Distance to the site's neighbours and change in volume per atom of phosphorus-doped crystals that contain nitrogen

Each row is one of 9 phosphorus-doped crystals that contain nitrogen, with its calculated distance to the site's neighbours and change in volume per atom. The method was PET-MAD-S 1.6, and the program was UPET 0.3.1.

| crystal | crystal structure | defect | mean distance to neighbours (Å) | change in volume (%) |
|---|---|---|---|---|
| TiMoN2 | P-3m1 | P-doped, cell of 36 atoms | 2.3224 | 3.11 |
| WMoN2 | P6_3/mmc | P-doped, cell of 32 atoms | 2.3350 | 3.39 |
| NbN | WC type | P-doped, cell of 36 atoms | 2.3536 | 2.55 |
| W2MoN3 | R32 | P-doped, cell of 24 atoms | 2.3591 | 4.35 |
| MoN | P6_3mc | P-doped, cell of 32 atoms | 2.3640 | 3.08 |
| ZrHfTiN3 | P3m1 | P-doped, cell of 24 atoms | 2.3868 | 4.72 |
| HfTiNbN3 | Imm2 | P-doped, cell of 30 atoms | 2.3922 | 3.66 |
| NbMoCN | P3m1 | P-doped, cell of 36 atoms | 2.4129 | 2.31 |
| Zr3HfCN3 | P3m1 | P-doped, cell of 32 atoms | 2.4431 | 2.67 |

No clear link between change in volume per atom and distance to the site's neighbours appears here. Averaged over the 3 crystals that contain hafnium, the distance to the site's neighbours is 2.4074 Å. Over all other crystals it is 2.3578 Å.